Calculated density, mean nearest-neighbour distance and maximum atomic spin moment of crystals that contain vanadium

The table lists the calculated density, mean nearest-neighbour distance and maximum atomic spin moment of 14 crystals that contain vanadium, obtained with PBE in VASP 6.6.1. Unlike the other quantities, the mean atomic mass is taken from the formula rather than calculated.

```
crystal,density (g/cm³),mean atomic mass (u),mean nearest-neighbour distance (Å),max. spin moment of an atom (μB)
La2VMnO6 (R-3),6.4,48,2.069,4.06
VFeO4 (I-4m2),4.2,28,1.893,3.50
V2GaIn2Sb5 (Imm2),5.2,101,2.717,1.99
HfNbVO6 (Cm),6.2,46,1.987,1.78
TiV2WO8 (C2/m),6.0,38,1.957,1.50
VO2 (C2/m),4.0,28,1.816,1.18
HfV3O8 (C2/m),6.0,38,1.942,1.07
HfVO4 (I4_1md),7.2,49,1.953,1.01
Ca2VTeO6 (C2/m),4.7,35,2.057,1.00
VSnS4 (Imma),3.8,50,2.425,0.96
TaVC2 (Pmm2),10.0,64,2.182,0.68
TaVTe5Se3 (P1),6.8,111,2.731,0.66
TaVSe8 (P422),6.4,86,2.596,0.43
Hf4V2C3N3 (Pm),11.1,74,2.172,0.29
```

The largest mean nearest-neighbour distance, 2.731 Å, belongs to TaVTe5Se3, the smallest, 1.816 Å, to VO2. A larger mean nearest-neighbour distance tends to go with a higher mean atomic mass. The tendency does not hold for Ca2VTeO6 and HfVO4: the mean nearest-neighbour distance of Ca2VTeO6 is larger (2.057 Å against 1.953 Å), while its mean atomic mass is lower (35 u against 49 u). Such calculations leave open whether every one of these crystals can be made, and some are known only on paper.